Point defects in crystals that contain tantalum: density of states near the Fermi level and substitution energy

This table holds density of states near the Fermi level and substitution energy for 12 point defects in crystals that contain tantalum, all calculated in the unnamed code at the r2SCAN level.

| crystal | crystal structure | defect | DOS within 0.4 eV of the Fermi level (states/eV per atom) | substitution energy (eV) |
|---|---|---|---|---|
| Y4TaN5 | I4 | O-doped, cell of 40 atoms | 0.23 | −2.149 |
| TiTaNb2C4 | P2/m | Sc-doped, cell of 32 atoms | 0.31 | −0.461 |
| Ta4Ru3W | I4/mmm | Zr-doped, cell of 32 atoms | 0.76 | −0.454 |
| TiTa4Mo5 | P4/mmm | V-doped, cell of 40 atoms | 0.89 | −0.118 |
| Ta2WMoP4 | Amm2 | O-doped, cell of 24 atoms | 0.37 | −0.117 |
| TaCo2 | cubic Laves | Ru-doped, cell of 24 atoms | 1.01 | −0.093 |
| TaPd3 | I4/mmm | Nb-doped, cell of 36 atoms | 0.38 | 0.163 |
| Ti3Ta3Al2C4 | P3m1 | Hf-doped, cell of 48 atoms | 0.33 | 0.202 |
| Ta15W | Pm-3m | Zr-doped, cell of 32 atoms | 1.22 | 0.500 |
| HfTa4C5 | R-3m | Nb-doped, cell of 40 atoms | 0.28 | 1.047 |
| ZrTa2C3 | P-3m1 | V-doped, cell of 24 atoms | 0.33 | 1.846 |
| Zr2Ta5C7 | C2/m | W-doped, cell of 28 atoms | 0.29 | 1.909 |

Of all entries, W-doped Zr2Ta5C7 shows the highest substitution energy (1.909 eV) and O-doped Y4TaN5 the lowest (−2.149 eV). No clear link between substitution energy and density of states near the Fermi level appears in these data. For the 5 crystals that contain carbon, the mean substitution energy comes to 0.909 eV. The other crystals give −0.324 eV.

Defects here carry no charge. Energies are given for atoms exchanged with the pure elements.